This table gives calculated values, not measured ones: the band gap and ionisation energy of 11 sheets that contain hafnium, obtained with HSE06 in VASP. The crystal structures come from a prior relaxation with PBE.

| crystal | band gap (eV) | ionisation energy (eV) |
|---|---|---|
| Hf3TeSe5 | 0.85 | 5.6 |
| Hf2SeS3 | 1.70 | 6.6 |
| Hf2TiSe2S4 | 1.15 | 6.3 |
| HfO2 | 6.53 | 9.0 |
| HfSe2 | 1.33 | 6.1 |
| Hf6TeSe10S | 1.18 | 6.0 |
| ZrHf3S8 | 2.06 | 7.0 |
| ZrHf3Se8 | 1.27 | 6.1 |
| Hf4Se7S | 1.35 | 6.2 |
| Zr3HfTe4Se4 | 0.22 | 5.0 |
| HfS3 | 2.05 | 6.6 |

The highest ionisation energy belongs to HfO2 (9.0 eV), the lowest to Zr3HfTe4Se4 (5.0 eV). In general, the band gap rises with the ionisation energy, although not in every case. The tendency does not hold between Hf2TiSe2S4 and HfSe2: the ionisation energy is 6.3 eV for Hf2TiSe2S4 and 6.1 eV for HfSe2, but the band gap is 1.15 eV for Hf2TiSe2S4 and 1.33 eV for HfSe2, so Hf2TiSe2S4 has the smaller band gap. For the 8 crystals that contain selenium, the mean ionisation energy comes to 6.0 eV. The remaining crystals average 7.5 eV.